Quantum ESPRESSO calculations with PBEsol gave the lattice parameter c and mean nearest-neighbour distance of the 8 crystals of space group P31m that contain tellurium tabulated below.

```
crystal         c (Å)  mean nearest-neighbour distance (Å)
Zn2Be3CdTe3Se3   6.61                                2.347
ZnBe3Cd2Te3Se3   6.72                                2.364
Zn5CdTe3Se3      6.86                                2.505
Zn3CdHg2Te3Se3   7.15                                2.588
Cd6TeSe3S2       7.00                                2.591
Zn5CdTe6         7.12                                2.640
Mg3Zn2CdTe6      7.34                                2.696
ZnCd5Te6         7.45                                2.738
```

Lattice parameter c and mean nearest-neighbour distance tend to rise together: a larger lattice parameter c mostly means a larger mean nearest-neighbour distance. Against this, Zn3CdHg2Te3Se3 has a larger lattice parameter c than Cd6TeSe3S2 (7.15 Å against 7.00 Å) but a smaller mean nearest-neighbour distance (2.588 Å against 2.591 Å). Of the crystals, 5 contain selenium. Their mean lattice parameter c is 6.87 Å, against 7.30 Å for the rest.